## Band gaps for crystals that contain oxygen

For 9 crystals that contain oxygen I ran mBJ calculations in VASP. The table gives the resulting band gaps. The structures were relaxed beforehand with r2SCAN. The mean atomic mass is not computed. I derived it from the formula.

```
crystal,mean atomic mass (u),band gap (eV)
La2LuInO6 (R3),66.4,4.7
SrSnO3 (P6_3mc),50.9,4.5
BaZrAl2O6 (R32),37.9,3.8
Ti2Bi2O7 (Fd-3m),56.9,3.3
BaLiLaTeO6 (F-43m),50.7,3.2
BaTiO3 (Amm2),46.6,3.1
Ti3VO8 (Cm),26.9,2.2
Nb2MoO8 (Cmm2),37.3,2.0
CrW3O12 (Cm),49.7,1.7
```

A larger band gap tends to go with a higher mean atomic mass, though not in every case. Compare BaZrAl2O6 and BaLiLaTeO6. The band gap of BaZrAl2O6 is larger (3.8 eV against 3.2 eV), but its mean atomic mass, 37.9 u, is lower than that of BaLiLaTeO6, 50.7 u. Of all entries, La2LuInO6 has the largest band gap (4.7 eV) and CrW3O12 the smallest (1.7 eV).